## Calculated minimum direct gap and mean nearest-neighbour distance for crystals of space group Imm2

We run r2SCAN calculations in GPAW on 10 crystals of space group Imm2 and collect their minimum direct gap and mean nearest-neighbour distance in the table below. We work out the mean atomic mass from the formula, so it isn't a result of the calculations.

```
crystal     minimum direct gap (eV)  mean atomic mass (u)  mean nearest-neighbour distance (Å)
BaSrTi2O6                       2.4                  41.7                               2.0680
Al2InAsP2                       1.6                  50.9                               2.4168
Al2InAs2N                       0.2                  55.4                               2.2605
Al2InAs2P                       1.8                  58.3                               2.4563
Sn2SeS3                         1.1                  68.8                               2.5987
MgZn2Hg2S5                      1.5                  71.7                               2.3919
GaIn2AsP2                       1.0                  72.7                               2.4503
GaIn2As3                        0.2                  87.4                               2.5213
Sc2GeTe3Se                      0.6                  89.2                               2.7990
Zn5Te4Se                        1.6                  91.6                               2.5649
```

If we compare any two crystals, the one with the larger mean nearest-neighbour distance most often has the higher mean atomic mass as well. Compare Al2InAs2P with MgZn2Hg2S5. With 2.4563 Å against 2.3919 Å, Al2InAs2P has the larger mean nearest-neighbour distance, yet its mean atomic mass of 58.3 u comes out lower than the 71.7 u we find for MgZn2Hg2S5. The mean nearest-neighbour distance runs from 2.0680 Å for BaSrTi2O6 up to 2.7990 Å for Sc2GeTe3Se.